## Poisson's ratio, bulk modulus and elastic constant C33 computed for a set of crystals that contain selenium

Each of the 10 crystals that contain selenium in the table was calculated with LDA in CP2K 2026.2, and the table gives the resulting Poisson's ratio, bulk modulus and elastic constant C33.

```
crystal     structure  Poisson's ratio  bulk modulus (GPa)  C33 (GPa)
KInSe2         I4/mcm            0.256                28.4         85
ZnSnSe2           R3m            0.272                32.1         40
Ga4TeSe2S        P3m1            0.254                32.5         36
ZrSeS           P-3m1            0.217                39.7         49
Mo2Te3Se        P-3m1            0.208                46.5         51
SnPb3Te3Se     P4/mmm            0.245                51.4        138
Hg5TeSe4        I-4m2            0.380                54.7         63
ZnSnTeSe       P4/mmm            0.301                61.9        111
CdPbSeS           R3m            0.350                66.0        124
CdHgTeSe       P4/mmm            0.322                69.6        120
```

There is a general tendency for a higher bulk modulus to go with a higher elastic constant C33. The comparison of ZrSeS with KInSe2 runs against the tendency: the bulk modulus of ZrSeS is higher (39.7 GPa against 28.4 GPa), whereas its elastic constant C33 is lower (49 GPa against 85 GPa). Likewise, ZnSnTeSe has the higher bulk modulus when set against SnPb3Te3Se, at 61.9 GPa versus 51.4 GPa, while its elastic constant C33, at 111 GPa, is lower than the 138 GPa of SnPb3Te3Se. In elastic constant C33, the table spans from Ga4TeSe2S, at 36 GPa, up to SnPb3Te3Se, at 138 GPa.